### Computed mean nearest-neighbour distance, minimum optical phonon frequency and maximum zone-centre phonon frequency without LO shift for crystals of space group P2/m

Calculations with MACE-MPA-0, carried out in MACE, provided the mean nearest-neighbour distance, minimum optical phonon frequency and maximum zone-centre phonon frequency without LO shift of the 17 crystals of space group P2/m given in the table.

```
crystal      mean nearest-neighbour distance (Å)  min. optical phonon at Γ (cm⁻¹)  max. phonon at Γ, no LO shift (cm⁻¹)
AgAuRh2                                     2.79                               60                                 196.0
MgZnPb6Se8                                  2.97                              -44                                 205.8
MnFe4Pt5                                    2.68                               71                                 234.3
CoCu5                                       2.52                               91                                 236.9
CoCu2Pt                                     2.61                               78                                 236.9
FeNiPdPt                                    2.66                               69                                 242.7
Y2Sc2AlInP6                                 2.70                               65                                 327.8
NaCrWS4                                     2.47                             -107                                 349.2
Al8CoNi4Ag                                  2.44                              109                                 360.1
Al6Co2RhRu3                                 2.53                              124                                 366.6
NaLiCo2O4                                   2.03                              141                                 531.6
BaSrBi4O12                                  2.21                               42                                 580.0
BaSrSb4O12                                  2.09                               64                                 664.1
TaNb7C8                                     2.24                               96                                 672.0
BaSrAs4O12                                  1.95                               67                                 712.7
Ti3VO8                                      1.96                             -102                                 755.5
SiGe2SnO8                                   1.89                              143                                 806.9
```

The maximum zone-centre phonon frequencies without LO shift and mean nearest-neighbour distances in the table are broadly anticorrelated: crystals with a higher maximum zone-centre phonon frequency without LO shift mostly show a smaller mean nearest-neighbour distance. An exception to this trend is TaNb7C8: its maximum zone-centre phonon frequency without LO shift is higher than that of NaLiCo2O4 (672.0 cm⁻¹ vs 531.6 cm⁻¹), yet its mean nearest-neighbour distance is larger (2.24 Å vs 2.03 Å).

The tendency is also not followed by Y2Sc2AlInP6 and CoCu5. A higher maximum zone-centre phonon frequency without LO shift is computed for Y2Sc2AlInP6 (327.8 cm⁻¹) than for CoCu5 (236.9 cm⁻¹), whereas the mean nearest-neighbour distance of Y2Sc2AlInP6, 2.70 Å, is larger than that of CoCu5, 2.52 Å. Along the series BaSrAs4O12 712.7 cm⁻¹, BaSrSb4O12 664.1 cm⁻¹, BaSrBi4O12 580.0 cm⁻¹, in which one element is replaced by the one below it in the same group, the maximum zone-centre phonon frequency without LO shift decreases at each step. Averaged over the 6 crystals that contain oxygen, the maximum zone-centre phonon frequency without LO shift is 675.1 cm⁻¹. For the other crystals, the average is 311.7 cm⁻¹. Of the crystals listed, SiGe2SnO8 has the highest maximum zone-centre phonon frequency without LO shift (806.9 cm⁻¹) and AgAuRh2 the lowest maximum zone-centre phonon frequency without LO shift (196.0 cm⁻¹). By convention, imaginary phonon frequencies are reported as negative values in the table. Any such value indicates that the structure is unstable in the form considered.